I calculated the minimum optical phonon frequency, maximum zone-centre phonon frequency without LO shift and density of 6 crystals of space group P6_3/mmc with PBE, using GPAW 26.7.0, and collected the results in the table below.

\begin{tabular}{lrrr}
\hline
crystal & min. optical phonon at Γ (cm⁻¹) & max. phonon at Γ, no LO shift (cm⁻¹) & density (g/cm³) \\
\hline
K3Bi & 27 & 123.3 & 2.944 \\
K3Sb & 36 & 128.7 & 2.266 \\
K3P & 57 & 165.1 & 1.722 \\
KLiTe2 & -41 & 193.8 & 3.492 \\
Na2Pt & -29 & 219.1 & 6.162 \\
Rh & 88 & 234.9 & 12.060 \\
\hline
\end{tabular}

- Most crystals with a higher maximum zone-centre phonon frequency without LO shift also come out with a higher density.
- This does not hold for K3P and K3Bi: K3P has the higher maximum zone-centre phonon frequency without LO shift of the two, 165.1 cm⁻¹ against 123.3 cm⁻¹, and still the lower density, 1.722 g/cm³ against 2.944 g/cm³.
- In this table Rh reaches the highest density, 12.060 g/cm³, while K3P has the lowest density, 1.722 g/cm³.

In this table, a negative frequency stands for an imaginary one. An imaginary frequency means that the structure is not stable in this form.